**Crystals that contain cadmium, calculated density, formation energy and band gap**

Set: 11 crystals that contain cadmium. Quantities: density, formation energy and band gap. Source: PBEsol calculations in GPAW.

\begin{tabular}{lrrr}
\hline
crystal & density (g/cm³) & formation energy (eV/atom) & band gap (eV) \\
\hline
Nb2Cd3Sb4 (P-43m) & 6.606 & 0.286 & 0.000 \\
AlCd (Fd-3m) & 5.903 & 0.202 & 0.000 \\
In2CdGeBi4 (I-42m) & 7.252 & 0.114 & 0.000 \\
Ga5Cd (P-6m2) & 6.865 & 0.018 & 0.000 \\
In2CdSiAs4 (I-42m) & 5.385 & -0.146 & 0.171 \\
CdSiP2 (I-42d) & 4.016 & -0.212 & 1.236 \\
Cd2Cu3AgSn2Se8 (C2) & 5.832 & -0.325 & 0.000 \\
CdPbH3F3 (Pmmm) & 4.412 & -0.733 & 0.000 \\
MgCdSeS (Pmm2) & 4.077 & -0.954 & 1.571 \\
Cd2SeSO8 (Amm2) & 4.686 & -1.157 & 2.250 \\
Mg2ZnCdO4 (Pm) & 4.693 & -1.926 & 1.410 \\
\hline
\end{tabular}

A higher formation energy usually goes with a higher density in this table. Compare CdSiP2 and Mg2ZnCdO4. CdSiP2 has the higher formation energy, -0.212 eV/atom against -1.926 eV/atom. Its density, 4.016 g/cm³, is still lower than the 4.693 g/cm³ of Mg2ZnCdO4. The density is highest for In2CdGeBi4 and lowest for CdSiP2. The two values are 7.252 g/cm³ and 4.016 g/cm³.